Computed formation energy and volume per atom for crystals of space group Fmmm

We report the calculated formation energy and volume per atom of 14 crystals of space group Fmmm. All values come from PBE runs in Quantum ESPRESSO.

| crystal | formation energy (eV/atom) | volume per atom (Å³) |
|---|---|---|
| AgW4 | 0.258 | 16.422 |
| MnFe2 | 0.064 | 11.248 |
| W3Mo2 | 0.004 | 15.978 |
| W4Mo | 0.002 | 16.075 |
| W2Mo | 0.000 | 16.029 |
| Fe4Ni | -0.001 | 11.524 |
| TaNb4 | -0.003 | 18.134 |
| TiW2 | -0.022 | 16.148 |
| TaW6 | -0.032 | 16.358 |
| TaW4 | -0.045 | 16.454 |
| FePtB | -0.048 | 11.067 |
| NbMo2 | -0.072 | 16.428 |
| MnFeB | -0.330 | 8.984 |
| Si6GeSnO16 | -2.233 | 8.789 |

Among these crystals, the volume per atom of TaNb4 is largest, at 18.134 Å³. That of Si6GeSnO16 is smallest, at 8.789 Å³. No consistent trend connects the volume per atom with the formation energy here. The mean volume per atom is 10.706 Å³ among the 4 crystals that contain iron and 15.681 Å³ among the others.